Below are calculated gap between filled and empty levels and maximum atomic spin moment for 10 point defects in crystals that contain hafnium. The method throughout is HSE06@PBE, and the code is GPAW. The atomic positions and cell shapes used here were obtained earlier with PBE.

| crystal | crystal structure | defect | gap between filled and empty levels (eV) | max. spin moment of an atom (μB) |
|---|---|---|---|---|
| La2HfWO8 | Pc | La vacancy (site 1 of 2), cell of 23 atoms | 1.56 | 0.395 |
| Hf3Si3N8 | R3 | Ge-doped, cell of 28 atoms | 0.81 | 0.112 |
| HfSnS4 | Imma | P-doped, cell of 24 atoms | 0.89 | 0.256 |
| Sr2Hf7O16 | R-3 | Nb-doped, cell of 25 atoms | 1.60 | 0.650 |
| HfO2 | P2_1/c | 12.5% N | 1.52 | 0.242 |
| HfSiO4 | I4_1/amd | 25% Nb | 2.60 | 0.753 |
| ZrHfO4 | C2/m | 25% Sb | 0.88 | 0.223 |
| HfGeO4 | I4_1/a | Ge vacancy, cell of 23 atoms | 2.04 | 0.430 |
| HfSn3O8 | P2/m | 12.5% N | 2.15 | 0.310 |
| MgHfAl2O6 | Imm2 | Bi-doped, cell of 40 atoms | 1.10 | 0.216 |

Of all the entries, HfSiO4 with 25% Nb has the largest gap between filled and empty levels, at 2.60 eV, and Ge-doped Hf3Si3N8 has the smallest, at 0.81 eV. The maximum atomic spin moment and the gap between filled and empty levels mostly rise together here, with a few crystals out of step. An exception to watch for is Nb-doped Sr2Hf7O16. Its maximum atomic spin moment of 0.650 μB is above the 0.310 μB of HfSn3O8 with 12.5% N, and still its gap between filled and empty levels (1.60 eV) is smaller than that of HfSn3O8 with 12.5% N (2.15 eV).